# Calculated volume per atom and minimum direct gap of crystals of space group P2_1

For 12 crystals of space group P2_1 we compute the volume per atom and minimum direct gap with PBEsol in VASP 6.6.1. The table gives the values. We compute the mean atomic mass from the formula rather than from the simulations.

| crystal | volume per atom (Å³) | minimum direct gap (eV) | mean atomic mass (u) |
|---|---|---|---|
| NbAlO4 | 9.8 | 2.7 | 30.65 |
| ScNbO4 | 10.8 | 2.7 | 33.64 |
| Cd2SiGeN4 | 12.4 | 1.7 | 47.70 |
| LaNbO4 | 12.9 | 3.5 | 49.30 |
| WSeO6 | 13.1 | 1.3 | 44.85 |
| Cd3S3O10 | 13.4 | 3.5 | 37.09 |
| AlGaO3 | 13.9 | 3.3 | 28.94 |
| VPb2Se2ClO8 | 15.5 | 1.4 | 56.19 |
| AlPO4 | 15.9 | 5.6 | 20.33 |
| FePdAs2Se2 | 16.7 | 0.5 | 78.34 |
| Ir2SbAsS2 | 17.2 | 1.5 | 107.54 |
| SiGe | 18.9 | 0.8 | 50.36 |

The minimum direct gap spans from 0.5 eV for FePdAs2Se2 to 5.6 eV for AlPO4. Sorting by mean atomic mass, we find that the minimum direct gap mostly falls as the mean atomic mass rises. LaNbO4 departs from this tendency. Its mean atomic mass is higher than that of NbAlO4 (49.30 u against 30.65 u), but its minimum direct gap is larger (3.5 eV against 2.7 eV). The mean minimum direct gap is 3.9 eV among the 3 crystals that contain aluminium and 1.9 eV among the others.